## Calculated change in volume per atom, distance to the site's neighbours and substitution energy of rhenium-doped crystals

The change in volume per atom, distance to the site's neighbours and substitution energy in this table rest on calculations with SevenNet-l3i5 in SevenNet and cover 7 rhenium-doped crystals.

\begin{tabular}{lrrrrr}
\hline
crystal & crystal structure & defect & change in volume (\%) & mean distance to neighbours (Å) & substitution energy (eV) \\
\hline
Ta2O5 & Cmmm & Re-doped, cell of 28 atoms & -0.810 & 1.956 & 5.4 \\
TaNO & C2/m & Re-doped, cell of 36 atoms & -0.583 & 2.007 & 4.7 \\
TaAgS3 & Cmcm & Re-doped, cell of 30 atoms & -0.753 & 2.516 & 2.8 \\
CrSi2 & I4/mmm & Re-doped, cell of 27 atoms & 1.546 & 2.552 & 0.8 \\
SrTiO3 & I4/mcm & Re-doped, cell of 40 atoms & -0.515 & 2.682 & 9.7 \\
RuSi & P2\_13 & Re-doped, cell of 32 atoms & 0.071 & 2.710 & 0.6 \\
W2B & I4/mcm & Re-doped, cell of 24 atoms & -0.158 & 2.776 & 0.3 \\
\hline
\end{tabular}

No crystal here exceeds Re-doped W2B in distance to the site's neighbours (2.776 Å), and none falls below Re-doped Ta2O5 (1.956 Å). As a rule, the change in volume per atom is larger where the distance to the site's neighbours is larger, with some exceptions. Re-doped W2B runs against this trend. Its distance to the site's neighbours is larger than that of Re-doped CrSi2 (2.776 Å against 2.552 Å), yet its change in volume per atom is smaller (-0.158 % against 1.546 %). A mean distance to the site's neighbours of 2.160 Å holds for the 3 crystals that contain tantalum, against 2.680 Å for the rest.